The following data cover 6 crystals of space group Amm2 that contain silicon. Their volume per atom and density were calculated with PW91, using SIESTA.

| crystal | volume per atom (Å³) | density (g/cm³) |
|---|---|---|
| HfTiSi4 | 15.563 | 6.023 |
| Zr2HfTiSi8 | 16.301 | 5.378 |
| BaSrSi12 | 20.064 | 3.322 |
| HfTiNb2Si8 | 15.424 | 5.714 |
| Zr2Si3Ge | 17.426 | 5.389 |
| HfTiW2Si8 | 14.979 | 7.564 |

The volumes per atom and densities broadly run in opposite directions: crystals with a larger volume per atom mostly show a lower density. HfTiSi4 is an exception: its volume per atom is larger than that of HfTiNb2Si8 (15.563 Å³ against 15.424 Å³), yet its density is higher (6.023 g/cm³ against 5.714 g/cm³). HfTiSi4 is denser than HfTiNb2Si8 even though each of its atoms occupies more volume. Its atoms are heavier on average (56 u compared with 53 u), and as density is the mean atomic mass over the volume per atom, this is what decides it. The volume per atom ranges from 14.979 Å³ for HfTiW2Si8 to 20.064 Å³ for BaSrSi12.